Here we compare 17 crystals that contain gallium by their volume per atom, formation energy and Poisson's ratio. The values are not measured but calculated, with SevenNet-l3i5 in SevenNet. The mean atomic mass is not a result of the calculations. It follows directly from the chemical formula.

| crystal | structure | volume per atom (Å³) | formation energy (eV/atom) | Poisson's ratio | mean atomic mass (u) |
|---|---|---|---|---|---|
| AlGaIn4Bi4P2 | C222 | 33.30 | -0.01 | 0.355 | 121 |
| Hf8Al3Ga | P422 | 20.23 | -0.32 | 0.361 | 132 |
| AlGa5P5N | Cm | 18.88 | -0.38 | 0.294 | 45 |
| Ga3InAs2N2 | Pm | 18.17 | -0.08 | 0.326 | 63 |
| Nb5Ga2W | P-4m2 | 17.15 | -0.18 | 0.344 | 98 |
| SrAlGaGe2O8 | P3 | 15.42 | -2.23 | 0.329 | 35 |
| Ga2CdO4 | Cc | 13.97 | -1.56 | 0.351 | 45 |
| GaInP2N4O2 | P1 | 12.83 | -0.68 | 0.292 | 33 |
| AlGa5PN5 | Cm | 12.72 | -0.46 | 0.290 | 40 |
| GaAgO2 | R-3m | 12.55 | -1.24 | 0.356 | 52 |
| GdAlGa2O6 | Cm | 12.32 | -2.45 | 0.319 | 42 |
| Mg3GaInO6 | R3m | 12.18 | -2.24 | 0.323 | 32 |
| GaInO3 | P6_3/mmc | 11.99 | -1.72 | 0.314 | 47 |
| GaN | wurtzite | 11.73 | -0.51 | 0.271 | 42 |
| LuAlGa2O6 | R3 | 10.43 | -2.53 | 0.315 | 44 |
| Al2GaInO6 | R3 | 10.10 | -2.30 | 0.297 | 33 |
| Sc3Al4GaO12 | R3 | 9.90 | -3.01 | 0.283 | 25 |

By and large, mean atomic mass and Poisson's ratio rise together in this table, with a higher mean atomic mass usually meaning a higher Poisson's ratio. Not every pair fits, however. For AlGa5P5N and SrAlGaGe2O8 the mean atomic mass is 45 u and 35 u, and the Poisson's ratio is 0.294 and 0.329, so the higher mean atomic mass here goes with the lower Poisson's ratio. If we separate the 5 crystals that contain nitrogen from the rest, we find a mean Poisson's ratio of 0.295 for them and of 0.329 for the others. No crystal in the table exceeds Hf8Al3Ga in Poisson's ratio, which reaches 0.361 there, and none falls below GaN, at 0.271.

Whether all of these crystals can be made is not something calculations of this sort can settle. Some of them exist only on paper.